### Calculated elastic constant C12, shear modulus, volume per atom and elastic constant C33 across crystals of space group P-3m1

We compute the elastic constant C12, shear modulus, volume per atom and elastic constant C33 of 7 crystals of space group P-3m1 with PBEsol, using GPAW, and collect the results in the table.

| crystal | C12 (GPa) | shear modulus (GPa) | volume per atom (Å³) | C33 (GPa) |
|---|---|---|---|---|
| KTlBr2 | 14.63 | 7.02 | 35.2 | 31.19 |
| Cs2NaBr3 | 10.17 | 5.94 | 38.9 | 24.33 |
| Ba3SeO2 | 44.41 | 29.44 | 25.1 | 95.31 |
| SnPb2Se3 | 25.95 | 30.82 | 27.6 | 77.54 |
| SiSn | 46.35 | 19.85 | 26.4 | 119.67 |
| CaCd2Sb2 | 34.60 | 19.71 | 27.7 | 71.44 |
| LaLuO3 | 156.36 | 30.96 | 14.3 | 160.25 |

The table places Cs2NaBr3 at the top in volume per atom, with 38.9 Å³, and LaLuO3 at the bottom, with 14.3 Å³. Where the volume per atom is larger, the elastic constant C33 is usually lower. SiSn and Ba3SeO2 run against this tendency: SiSn has the larger volume per atom of the two (26.4 Å³ against 25.1 Å³), yet its elastic constant C33, 119.67 GPa, is higher than that of Ba3SeO2, 95.31 GPa.